This page collects volume per atom and Fermi velocity for 8 crystals of space group P6/mmm. All values come from r2SCAN+D3(BJ) calculations in the unnamed code.

| crystal | volume per atom (Å³) | mean Fermi velocity (×10⁵ m/s) |
|---|---|---|
| NbC2 | 8.95 | 8.49 |
| ScC2 | 8.24 | 6.84 |
| ScB2 | 9.92 | 6.35 |
| ThAg2 | 22.40 | 4.64 |
| NbB2 | 9.12 | 8.71 |
| NbP2 | 14.46 | 6.88 |
| NbAl2 | 15.92 | 4.43 |
| ScP2 | 16.24 | 8.80 |

Across the table, Fermi velocity and volume per atom vary without a clear pattern between them. For volume per atom, the values run between 8.24 Å³ for ScC2 and 22.40 Å³ for ThAg2.